Listed are 20 crystals that contain germanium with their density and volume per atom, as calculated with PET-MAD-S 1.6 in UPET. Unlike the other columns, the mean atomic mass comes from the formula alone.

```
crystal,structure,density (g/cm³),mean atomic mass (u),volume per atom (Å³)
GeO2,C222_1,3.59,35,16.14
Si3Ge2,C2/m,3.61,46,21.13
GeSnO4,C2,3.77,43,18.72
MgGeN2,Pna2_1,4.41,31,11.76
MgGeSb2,I-42d,4.50,85,31.44
Ge2N2O,Imm2,4.56,38,13.79
Mg3In3SiGe,P1,4.73,65,22.74
Si3Ge2Sn5,R3m,4.89,82,27.97
SrGaGeH,P3m1,5.00,58,19.19
GeSn,zinc blende,5.46,96,29.08
Si2Ge3Pb,Imm2,5.47,80,24.33
SiGe2Pb,Pmm2,5.95,95,26.56
La2AuSi3Ge3,Amm2,6.56,86,21.84
GeBiSbTe4,I-4m2,6.59,131,32.91
GeSnO4,P2/c,6.77,43,10.44
Zr4GeSb7,Pm,7.57,107,23.57
Ni4SiGe3,Pm,7.70,60,12.96
SiGePb2O8,Cmm2,8.02,54,11.10
CoGe2,Cmce,8.05,68,14.03
WMoSi3Ge,P4mm,8.80,73,13.73
```

Of the crystals listed, GeBiSbTe4 has the largest volume per atom (32.91 Å³) and GeSnO4 (P2/c) the smallest volume per atom (10.44 Å³). Crystals with a higher mean atomic mass mostly have a larger volume per atom.

An exception: the mean atomic mass of WMoSi3Ge is higher than that of Si3Ge2 (73 u against 46 u), whereas its volume per atom is smaller (13.73 Å³ against 21.13 Å³). The mean atomic mass is higher for SiGePb2O8 (54 u) than for GeO2 (35 u), but the volume per atom is smaller for SiGePb2O8 (11.10 Å³) than for GeO2 (16.14 Å³), so this pair is another exception. MgGeSb2 and La2AuSi3Ge3 match closely in mean atomic mass, at 85 u and 86 u, while their volume per atom values, 31.44 Å³ and 21.84 Å³, are clearly apart.